Crystals of three elements: Drude plasma energy, basal-plane product of resistivity and mean free path and formation energy

Using the unnamed code and the PBEsol method, we computed the Drude plasma energy, basal-plane product of resistivity and mean free path and formation energy for 11 crystals of three elements, and the table gathers them in one place.

| crystal | structure | Drude plasma energy (eV) | basal-plane product of resistivity and mean free path (×10⁻¹⁶ Ω m²) | formation energy (eV/atom) |
|---|---|---|---|---|
| Ti3C2N | I4/mmm | 5.239 | 11.659 | -1.2881 |
| ZrMoN2 | P-6m2 | 3.392 | 12.257 | -1.0365 |
| VMoN | I4_1md | 3.541 | 15.657 | -0.7284 |
| CaNi2Si2 | I4/mmm | 5.451 | 8.636 | -0.6961 |
| HfTaSi | P4/nmm | 4.279 | 13.528 | -0.6955 |
| Al3NiCu2 | P4/mmm | 6.487 | 11.568 | -0.3652 |
| Ti2InCu | I4/mmm | 5.263 | 5.562 | -0.1298 |
| InCuAu2 | P4/mmm | 8.409 | 8.876 | -0.0918 |
| InCu2Au | P4/mmm | 8.444 | 8.321 | -0.0572 |
| InCuSn | R-3m | 7.419 | 10.305 | -0.0310 |
| AlMoC2 | P-6m2 | 5.817 | 16.091 | 0.2005 |

No crystal here exceeds AlMoC2 in formation energy, which reaches 0.2005 eV/atom, and none falls below Ti3C2N, at -1.2881 eV/atom. There is a general tendency in the table for a higher formation energy to go along with a higher Drude plasma energy. Compare AlMoC2 and InCuAu2: the formation energy is higher for AlMoC2 (0.2005 eV/atom, against -0.0918 eV/atom), while the Drude plasma energy is lower (5.817 eV, against 8.409 eV). Of the crystals in the table, 3 contain nitrogen. Their mean formation energy is -1.0177 eV/atom, against -0.2333 eV/atom for the others.